# Computed longitudinal speed of sound, elastic constant C44 and maximum zone-centre phonon frequency without LO shift for a set of crystals of three elements

Each row gives the calculated longitudinal speed of sound, elastic constant C44 and maximum zone-centre phonon frequency without LO shift for one of 9 crystals of three elements. The calculations used SevenNet-l3i5, run in SevenNet.

```
crystal   structure  longitudinal speed of sound (km/s)  C44 (GPa)  max. phonon at Γ, no LO shift (cm⁻¹)
GaIn2Sb3       P3m1                                3.15      12.11                                171.82
Li2VSe2       P-4m2                                3.68      12.69                                370.98
Ga3SbAs2       P3m1                                4.08      23.13                                227.97
In2TlP3        P3m1                                4.14      28.52                                327.01
Mg4GeSn      P4/mmm                                4.49      16.87                                218.87
Ta2Al3Co       R-3m                                5.36      76.46                                592.07
Co3PdSi4         R3                                6.37      45.42                                382.82
TaNbC2       P4/mmm                                6.95     117.49                                528.23
Si7GeC8        P3m1                               10.31     106.12                                906.83
```

A higher elastic constant C44 generally goes with a higher maximum zone-centre phonon frequency without LO shift. Ga3SbAs2 and Li2VSe2 depart from this. Ga3SbAs2 has the higher elastic constant C44 (23.13 GPa against 12.69 GPa), yet its maximum zone-centre phonon frequency without LO shift is lower (227.97 cm⁻¹ against 370.98 cm⁻¹). The highest maximum zone-centre phonon frequency without LO shift in the table belongs to Si7GeC8 (906.83 cm⁻¹), the lowest to GaIn2Sb3 (171.82 cm⁻¹).